The table below collects the formation energy, density and volume per atom for 9 crystals that contain scandium, computed with PBE in GPAW 26.7.0. Unlike the other columns, the mean atomic mass follows from the formula alone.

| crystal | formation energy (eV/atom) | density (g/cm³) | mean atomic mass (u) | volume per atom (Å³) |
|---|---|---|---|---|
| ScAlN2 (I4_1/amd) | -1.43 | 4.10 | 25.0 | 10.12 |
| ScGaO3 (R3m) | -2.45 | 4.53 | 32.5 | 11.92 |
| La2ScAlO6 (P4/mmm) | -3.27 | 6.00 | 44.6 | 12.34 |
| ScInO3 (R3c) | -2.51 | 5.51 | 41.6 | 12.53 |
| ScCo6Ge6 (P6/mmm) | -0.35 | 8.05 | 64.2 | 13.24 |
| ScVSiGe (P2_1) | -0.52 | 5.06 | 49.2 | 16.14 |
| ScVGe2 (Pmn2_1) | -0.45 | 5.96 | 60.3 | 16.79 |
| Na2ScTe2F (Cmmm) | -1.52 | 3.90 | 60.9 | 25.88 |
| ScFeTe3 (cubic perovskite) | 0.13 | 5.99 | 96.7 | 26.80 |

Nothing in the table has a volume per atom above that of ScFeTe3, 26.80 Å³, or below that of ScAlN2, 10.12 Å³. On the whole, volume per atom and mean atomic mass go up together, in the sense that crystals whose volume per atom is larger mostly have a higher mean atomic mass. One exception is ScVGe2 against ScCo6Ge6: ScVGe2 has the larger volume per atom (16.79 Å³ against 13.24 Å³), yet its mean atomic mass is lower, 60.3 u against 64.2 u. Split the table into the 3 crystals that contain oxygen and the others, and the mean volume per atom is 12.26 Å³ for the first group and 18.16 Å³ for the second.